## Screening of crystals of space group P-3m1 by maximum zone-centre phonon frequency without LO shift and mean nearest-neighbour distance

Here are 16 crystals of space group P-3m1 with their maximum zone-centre phonon frequency without LO shift and mean nearest-neighbour distance. Every value was computed with PET-MAD-S 1.6, and the runs were done in UPET 0.3.1. The calculations cover every crystal listed, but they don't show whether each one can be made, and some exist only on paper so far.

```
crystal	max. phonon at Γ, no LO shift (cm⁻¹)	mean nearest-neighbour distance (Å)
Be2CdN2	698	1.914
GaTlAg2O4	634	2.091
Ti2CN	722	2.140
TiNbN2	695	2.152
HfTiN2	559	2.188
Hf2CN	694	2.285
Zr2CN	673	2.321
Si2Ge	490	2.366
HfNbAlC	622	2.380
Y2InN3	577	2.401
Zr4Al2CN	586	2.460
K2PtSi2	664	2.659
Zn6Te5Se	158	2.816
SrCd2As2	160	2.817
Mg6Te5Se	289	2.927
SrHfBr2	132	2.961
```

Ti2CN stands out with the highest maximum zone-centre phonon frequency without LO shift in the table (722 cm⁻¹), and SrHfBr2 has the lowest maximum zone-centre phonon frequency without LO shift (132 cm⁻¹). On the whole, the mean nearest-neighbour distance and the maximum zone-centre phonon frequency without LO shift run against each other: where the mean nearest-neighbour distance is larger, the maximum zone-centre phonon frequency without LO shift tends to be lower. Not every crystal fits, though. K2PtSi2 has a mean nearest-neighbour distance of 2.659 Å against 2.188 Å for HfTiN2, but its maximum zone-centre phonon frequency without LO shift, at 664 cm⁻¹, is higher than the 559 cm⁻¹ of HfTiN2. Hf2CN and GaTlAg2O4 break the pattern as well: Hf2CN has the larger mean nearest-neighbour distance (2.285 Å against 2.091 Å), yet its maximum zone-centre phonon frequency without LO shift is higher than that of GaTlAg2O4 (694 cm⁻¹ against 634 cm⁻¹). Moving down a group does not change the maximum zone-centre phonon frequency without LO shift in one direction here: Ti2CN 722 cm⁻¹, Zr2CN 673 cm⁻¹, Hf2CN 694 cm⁻¹.